Here 11 crystals that contain oxygen are listed with formation energy, band gap on the k-point mesh and maximum atomic spin moment. These values were calculated in VASP with PBE+U. A gap below 0.1 eV counts as zero.

| crystal | formation energy (eV/atom) | gap on the k-point mesh (eV) | max. spin moment of an atom (μB) |
|---|---|---|---|
| Sr3VRuO7 (I4mm) | -2.68 | 0.0 | 1.0 |
| Ca3LuNiO6 (R-3c) | -2.94 | 0.0 | 1.4 |
| MgTi2Ni2O8 (Cmce) | -2.38 | 0.0 | 1.5 |
| YMn4Ni3O12 (Im-3) | -1.90 | 0.0 | 3.4 |
| MnFeNiO4 (Imma) | -1.69 | 0.2 | 4.2 |
| CaNbFeO5 (Cc) | -2.76 | 2.7 | 4.2 |
| FePb2O3F (P4/nmm) | -1.77 | 2.1 | 4.2 |
| ScV3FeO8 (Cmc2_1) | -2.62 | 1.2 | 4.2 |
| Mn2CoWO6 (R3) | -1.98 | 2.2 | 4.6 |
| Nb2MnFe2O8 (C2/c) | -2.45 | 2.3 | 4.6 |
| NaGd4MnO8 (Cmmm) | -3.08 | 1.6 | 6.9 |

The 4 crystals that contain nickel have a mean band gap on the k-point mesh of 0.1 eV. For the others the mean is 1.7 eV. In most pairs of crystals, the one with the larger maximum atomic spin moment also has the larger band gap on the k-point mesh. The tendency fails for NaGd4MnO8 and CaNbFeO5. The maximum atomic spin moment is 6.9 μB for NaGd4MnO8 and 4.2 μB for CaNbFeO5. The band gap on the k-point mesh is 1.6 eV for NaGd4MnO8 and 2.7 eV for CaNbFeO5, so that of NaGd4MnO8 is smaller.